Outward shift of the neighbours, maximum shift of a host atom, maximum gap near the Fermi level and maximum atomic spin moment of strontium vacancies

This table holds calculated outward shift of the neighbours, maximum shift of a host atom, maximum gap near the Fermi level and maximum atomic spin moment for 10 strontium vacancies. The method is PBEsol, the program VASP 6.6.1.

```
crystal     crystal structure                                      defect  mean outward shift of neighbours (Å)  max. shift of a host atom (Å)  max. gap near the Fermi level (eV)  max. spin moment of an atom (μB)
SrLiTiH6                F-43m                Sr vacancy, cell of 35 atoms                                   0.3                            0.5                                1.40                             0.322
Sr2TaInO6                C2/m                Sr vacancy, cell of 29 atoms                                   0.3                            0.3                                4.18                             0.196
SrSnO3                   Imma                Sr vacancy, cell of 29 atoms                                   0.3                            0.3                                1.73                             0.171
Sr5CdO6                  Pmmm  Sr vacancy (site 1 of 3), cell of 23 atoms                                   0.2                            0.2                                2.26                             0.242
BaSrZrHfO6             P4/mmm  Sr vacancy (site 1 of 2), cell of 39 atoms                                   0.1                            0.2                                3.50                             0.008
Sr6GaN5              P6_3/mcm                Sr vacancy, cell of 23 atoms                                   0.2                            0.4                                0.41                             0.309
SrF2                 fluorite                Sr vacancy, cell of 23 atoms                                   0.2                            0.2                                7.04                             0.172
Sr3P2O8                  R-3m  Sr vacancy (6-fold site), cell of 51 atoms                                   0.1                            0.1                                5.56                             0.109
SrO                 rock salt                Sr vacancy, cell of 31 atoms                                   0.2                            0.2                                3.40                             0.196
SrMg2N2                  P4mm                Sr vacancy, cell of 29 atoms                                  −0.1                            1.8                                1.12                             0.193
```

A larger maximum shift of a host atom tends to go with a smaller maximum gap near the Fermi level. Exceptions exist. For the Sr vacancy in Sr2TaInO6, the maximum shift of a host atom is 0.3 Å and the maximum gap near the Fermi level 4.18 eV, for the Sr vacancy in Sr5CdO6 they are 0.2 Å and 2.26 eV, so the maximum shift of a host atom of the Sr vacancy in Sr2TaInO6 is larger while its maximum gap near the Fermi level is larger.